**Crystals that contain tin: density and mean nearest-neighbour distance**

The density and mean nearest-neighbour distance shown here for 18 crystals that contain tin were not measured but calculated, with GFN1-xTB as implemented in tblite. Values of the mean atomic mass were taken from the chemical formula and did not come from the calculations.

```
crystal	structure	density (g/cm³)	mean nearest-neighbour distance (Å)	mean atomic mass (u)
Ge5Sn7	P3m1	5.58	2.615	99.5
GeSn	Pmna	5.62	2.554	95.7
Si3GeSn6	Cm	5.07	2.561	86.9
Ge3Sn	P-4m2	5.36	2.533	84.1
Ge11Sn3	Cm	5.31	2.501	82.5
Si3GeSn4	Cm	4.78	2.490	79.0
SiGe5Sn2	Pm	5.13	2.490	78.6
Si2Ge7Sn3	Cm	4.96	2.506	76.7
Si6GeSn5	P31m	4.39	2.466	69.6
Si5Sn3	Pm	4.05	2.443	62.1
Si2GeSn	P-4m2	4.12	2.497	61.9
Si4Ge4SnC	Cm	4.29	2.269	53.4
Si3Sn	Fm-3m	4.93	2.811	50.7
Si4SnC3	P3m1	4.00	1.963	33.4
Si4SnC3	Cm	3.88	1.974	33.4
Si5GeSnC5	P3m1	4.16	1.977	32.7
Si5SnC6	P3m1	3.96	1.934	27.6
SiSnC8	P1	5.11	1.632	24.3
```

A tendency was apparent for the mean nearest-neighbour distance to be larger in crystals whose mean atomic mass was higher. This did not hold for Si3GeSn4 and Si3Sn. The mean atomic mass of Si3GeSn4, 79.0 u, exceeded that of Si3Sn, 50.7 u, but the mean nearest-neighbour distance of Si3GeSn4 was smaller, at 2.490 Å against 2.811 Å.